This table gives the density of states near the Fermi level and work function of 9 films with (10-10) faces as calculated with LDA in SIESTA 5.4.2. Before these calculations, the crystal structures had been relaxed with PBE.

```
crystal,crystal structure,film,DOS within 0.2 eV of the Fermi level (states/eV per atom),work function (eV)
GaSe(10-10),NiAs type,13.1 Å,0.3,5.099
NiCu2Ag(10-10),P-3m1,6.9 Å,0.7,5.081
CoAg(10-10),R-3m,4.7 Å,1.5,4.828
FeNi(10-10),R-3m,5.8 Å,1.2,4.608
RbC8(10-10),P6/mmm,4.3 Å,0.2,4.582
NbC(10-10),P6_3/mmc,9.6 Å,0.6,3.991
Ta2C(10-10),–,"8 Å, Ta at the surface",0.8,3.332
Mg5Au(10-10),R32,7.7 Å,0.5,3.251
BaCu(10-10),P6_3/mmc,7.8 Å,0.7,1.844
```

In these data the work function does not follow the density of states near the Fermi level in any evident way. The density of states near the Fermi level spans from 0.2 states/eV per atom for RbC8(10-10) to 1.5 states/eV per atom for CoAg(10-10).